### Calculated work function and mean nearest-neighbour distance of films with (001) faces that contain copper

The following table summarises the work function and mean nearest-neighbour distance obtained so far for 7 films with (001) faces that contain copper. Every value comes from a calculation with PBEsol, run in VASP 6.6.1.

```
crystal        crystal structure                     film  work function (eV)  mean nearest-neighbour distance (Å)
CaMgCuO3(001)                  –  12 Å, Mg at the surface                4.02                               2.0108
Al2CuPt(001)                P2_1                    4.8 Å                4.61                               2.4597
Cu(001)                        –  14 Å, Cu at the surface                4.66                               2.5022
Cu5Pt(001)                  P2/m                   18.7 Å                4.98                               2.5160
CuAg(001)                   C2/m                   12.9 Å                4.48                               2.5599
Al4Cu(001)                  Immm                    7.0 Å                4.09                               2.6921
In3Cu2(001)                    –  11 Å, Cu at the surface                4.04                               2.7236
```

The largest work function in the table belongs to Cu5Pt(001) (4.98 eV), and the smallest to CaMgCuO3(001) (4.02 eV). No consistent trend links the work function to the mean nearest-neighbour distance across these crystals.